This table holds the calculated elastic constant C33, volume per atom and density of 18 crystals that contain hafnium. The calculations were done in UPET 0.3.1 at the PET-MAD-S 1.6+D3(BJ) level.

```json
[
  {"crystal": "HfSnO4 (P-42_1m)", "C33 (GPa)": 439.6, "volume per atom (Å³)": 12.2, "density (g/cm³)": 8.165},
  {"crystal": "HfSiC2 (P3m1)", "C33 (GPa)": 394.3, "volume per atom (Å³)": 13.0, "density (g/cm³)": 7.383},
  {"crystal": "Hf3Si3N8 (R3)", "C33 (GPa)": 390.0, "volume per atom (Å³)": 11.4, "density (g/cm³)": 7.592},
  {"crystal": "HfO2 (P4_2/nmc)", "C33 (GPa)": 331.9, "volume per atom (Å³)": 11.0, "density (g/cm³)": 10.569},
  {"crystal": "Ba2Hf2N3F3 (P-4m2)", "C33 (GPa)": 229.1, "volume per atom (Å³)": 15.3, "density (g/cm³)": 7.905},
  {"crystal": "SrLi2HfGe2 (P-62m)", "C33 (GPa)": 119.5, "volume per atom (Å³)": 19.8, "density (g/cm³)": 5.943},
  {"crystal": "CaHfS3 (R32)", "C33 (GPa)": 118.9, "volume per atom (Å³)": 23.1, "density (g/cm³)": 4.530},
  {"crystal": "HfSe2 (CdI2 type)", "C33 (GPa)": 62.2, "volume per atom (Å³)": 25.1, "density (g/cm³)": 7.422},
  {"crystal": "ZrHfTiS6 (R3)", "C33 (GPa)": 43.1, "volume per atom (Å³)": 21.3, "density (g/cm³)": 4.418},
  {"crystal": "Zr2HfSe3S3 (P3m1)", "C33 (GPa)": 39.5, "volume per atom (Å³)": 23.9, "density (g/cm³)": 5.359},
  {"crystal": "Hf2Se3S (P3m1)", "C33 (GPa)": 35.2, "volume per atom (Å³)": 24.3, "density (g/cm³)": 7.117},
  {"crystal": "HfS2 (CdI2 type)", "C33 (GPa)": 34.0, "volume per atom (Å³)": 22.4, "density (g/cm³)": 6.006},
  {"crystal": "Hf4SeS7 (P3m1)", "C33 (GPa)": 33.2, "volume per atom (Å³)": 22.7, "density (g/cm³)": 6.202},
  {"crystal": "HfGeSeS3 (P3m1)", "C33 (GPa)": 33.1, "volume per atom (Å³)": 21.8, "density (g/cm³)": 5.422},
  {"crystal": "HfSn3SeS7 (P3m1)", "C33 (GPa)": 31.9, "volume per atom (Å³)": 23.3, "density (g/cm³)": 4.986},
  {"crystal": "ZrHfSe4 (P-3m1)", "C33 (GPa)": 31.2, "volume per atom (Å³)": 25.2, "density (g/cm³)": 6.420},
  {"crystal": "Hf3Se2S4 (P-3m1)", "C33 (GPa)": 28.3, "volume per atom (Å³)": 23.3, "density (g/cm³)": 6.511},
  {"crystal": "HfTiS4 (I-4)", "C33 (GPa)": 28.1, "volume per atom (Å³)": 26.2, "density (g/cm³)": 3.747}
]
```

HfSnO4 has the highest elastic constant C33 of all entries (439.6 GPa), while HfTiS4 has the lowest (28.1 GPa). In most cases, the crystal with the larger volume per atom has the lower elastic constant C33. HfSe2 and HfGeSeS3 go against this tendency. With a volume per atom of 25.1 Å³, HfSe2 is above HfGeSeS3 (21.8 Å³), while the elastic constant C33 of HfSe2, 62.2 GPa, is higher than that of HfGeSeS3, 33.1 GPa. The mean elastic constant C33 is 42.5 GPa for the 10 crystals that contain sulfur and 249.7 GPa for all others.